For 13 point defects in crystals that contain bismuth I computed the change in volume per atom, distance to the site's neighbours and substitution energy using r2SCAN+rVV10 as implemented in the unnamed plane-wave code. The values are collected below.

| crystal | crystal structure | defect | change in volume (%) | mean distance to neighbours (Å) | substitution energy (eV) |
|---|---|---|---|---|---|
| GeBi2Te4 | R-3m | P-doped, cell of 28 atoms | -2.982 | 2.7199 | 1.238 |
| Pb2Bi2Te5 | P-3m1 | Al-doped, cell of 36 atoms | -0.135 | 2.5853 | 0.352 |
| Bi4Sb2Te8S | C2/m | Ge-doped, cell of 30 atoms | -1.894 | 3.0380 | 0.898 |
| BiFeO3 | R3c | Re-doped, cell of 40 atoms | 0.892 | 2.0010 | 1.688 |
| CaMnBiAs | I4/mmm | Fe-doped, +3% biaxial strain in the (001) plane, cell of 40 atoms | -0.693 | 2.5253 | 1.278 |
| Bi3SbSe3 | P2_1/m | As-doped, cell of 28 atoms | 1.373 | 2.9077 | 0.810 |
| Pt2Bi2O7 | Fd-3m | Cd-doped, cell of 44 atoms | -1.393 | 2.4338 | -0.401 |
| BiSbTe2Se | P1 | Pb-doped, cell of 30 atoms | -0.653 | 3.1009 | -0.073 |
| SrAgBiSe3 | P2_1/m | Hf-doped, cell of 24 atoms | -2.724 | 2.7336 | -2.034 |
| BiSb5Te6Se3 | Cm | Si-doped, cell of 30 atoms | -1.908 | 2.7736 | 0.994 |
| Li2MgBi | P4/mmm | Pb-doped, cell of 32 atoms | -0.061 | 3.0779 | 0.736 |
| Bi2TeO2 | I4/mmm | Sb-doped, cell of 25 atoms | 0.698 | 3.7314 | 1.628 |
| LaBiTeO2 | I4mm | Pb-doped, cell of 25 atoms | 2.654 | 2.5036 | 0.176 |

In this set the substitution energy is lowest for Hf-doped SrAgBiSe3 (-2.034 eV) and highest for Re-doped BiFeO3 (1.688 eV). The substitution energy and the change in volume per atom appear unrelated here.

The defects are neutral, and their energies are for atoms exchanged with the pure elements.